The table lists the volume per atom and minimum direct gap of 9 crystals of space group Cm. All values were calculated with LDA in SIESTA.

<table>
<tr><th>crystal</th><th>volume per atom (Å³)</th><th>minimum direct gap (eV)</th></tr>
<tr><td>CdZnS2</td><td>21.4</td><td>1.567</td></tr>
<tr><td>Mg3Zn3Se5S</td><td>23.4</td><td>1.750</td></tr>
<tr><td>CdPbSe2</td><td>24.9</td><td>1.088</td></tr>
<tr><td>Si7Ge4Sn</td><td>21.7</td><td>0.205</td></tr>
<tr><td>Al2In4Sb3P3</td><td>27.5</td><td>0.204</td></tr>
<tr><td>ZnCd3S4</td><td>22.7</td><td>1.306</td></tr>
<tr><td>Mo2SeS3</td><td>17.6</td><td>1.460</td></tr>
<tr><td>In2IBr</td><td>31.5</td><td>0.741</td></tr>
<tr><td>Al3Ga2InN6</td><td>11.3</td><td>2.338</td></tr>
</table>

Compare the volume per atom with the minimum direct gap. Where the volume per atom is larger, the minimum direct gap tends to be smaller. The tendency does not hold for Mg3Zn3Se5S and Si7Ge4Sn. The volume per atom of Mg3Zn3Se5S is 23.4 Å³, that of Si7Ge4Sn is 21.7 Å³. The minimum direct gap of Mg3Zn3Se5S is 1.750 eV, that of Si7Ge4Sn is 0.205 eV, so it is larger for Mg3Zn3Se5S. In2IBr has the largest volume per atom, with 31.5 Å³. Al3Ga2InN6 has the smallest, with 11.3 Å³. CdZnS2 (21.4 Å³) and Si7Ge4Sn (21.7 Å³) are close in volume per atom. In minimum direct gap they are far apart, at 1.567 eV and 0.205 eV.